## Calculated formation energy and mean nearest-neighbour distance for crystals that contain antimony

Here you will find calculated values of the formation energy and mean nearest-neighbour distance for 13 crystals that contain antimony. The calculations were done with r2SCAN in VASP.

\begin{tabular}{lrr}
\hline
crystal & formation energy (eV/atom) & mean nearest-neighbour distance (Å) \\
\hline
Ni3Sn2Sb2 (C2/m) & -0.150 & 2.57 \\
Ga3In4BSb8 (P3m1) & -0.060 & 2.60 \\
AlInSbAs (P-4m2) & -0.333 & 2.61 \\
In5SbAs2P2 (R3m) & -0.320 & 2.61 \\
In5SbAs4 (I-4m2) & -0.348 & 2.67 \\
Sr4Pd8BiSbAs4P2 (I4mm) & -0.804 & 2.68 \\
HfGeSn2Sb4 (Cm) & 0.213 & 2.72 \\
AlGaInSb3 (I4mm) & 0.007 & 2.75 \\
GaIn4Sb5 (I-4) & -0.239 & 2.75 \\
Li4AgAuSb2 (P-4m2) & -0.557 & 2.82 \\
Ag12SnSb3 (Fmm2) & 0.034 & 2.94 \\
AlIn2Sb3 (P-3m1) & -0.018 & 2.95 \\
LaAuBiSb (Pmm2) & -0.796 & 3.07 \\
\hline
\end{tabular}

Comparing the mean nearest-neighbour distance with the formation energy across the table, no clear pattern appears. Although In5SbAs4 and Sr4Pd8BiSbAs4P2 are almost equal in mean nearest-neighbour distance (2.67 Å against 2.68 Å), the formation energy of In5SbAs4 is -0.348 eV/atom and that of Sr4Pd8BiSbAs4P2 is -0.804 eV/atom. Of all crystals in the table, HfGeSn2Sb4 has the highest formation energy (0.213 eV/atom) and Sr4Pd8BiSbAs4P2 the lowest (-0.804 eV/atom). Averaged over the 3 crystals that contain tin, the formation energy is 0.032 eV/atom. For the remaining crystals the mean is -0.347 eV/atom.